The maximum atomic spin moment and change in volume per atom of 8 point defects in crystals that contain manganese were calculated with PBE in VASP and are gathered in the table that follows.

```
crystal    crystal structure                      defect  max. spin moment of an atom (μB)  change in volume (%)
MnFe2Ni2                I4mm                      10% Co                               2.4                 0.028
MnNiP                  P-62m  Se-doped, cell of 27 atoms                               2.6                 2.350
CaMnO3                  Pnma                     8.33% N                               2.7                 1.007
Ti3MnO8               P6_3mc  Sn-doped, cell of 24 atoms                               2.8                 2.567
Mn2P                   P-62m                    16.7% As                               2.9                 2.731
MnNiO3                   R-3                      25% Mg                               2.9                −0.750
Mn3Cd2O8              P6_3mc   F-doped, cell of 26 atoms                               3.6                 1.360
Ti2MnNiO6                 R3  Cu-doped, cell of 40 atoms                               4.2                 0.055
```

No consistent pattern links the maximum atomic spin moment to the change in volume per atom among these crystals. No crystal here exceeds Mn2P with 16.7% As in change in volume per atom, and none falls below MnNiO3 with 25% Mg, whose value of −0.750 % compares with 2.731 % for Mn2P with 16.7% As. Averaged over the 4 crystals that contain nickel, the change in volume per atom is 0.421 %, against 1.916 % for the rest.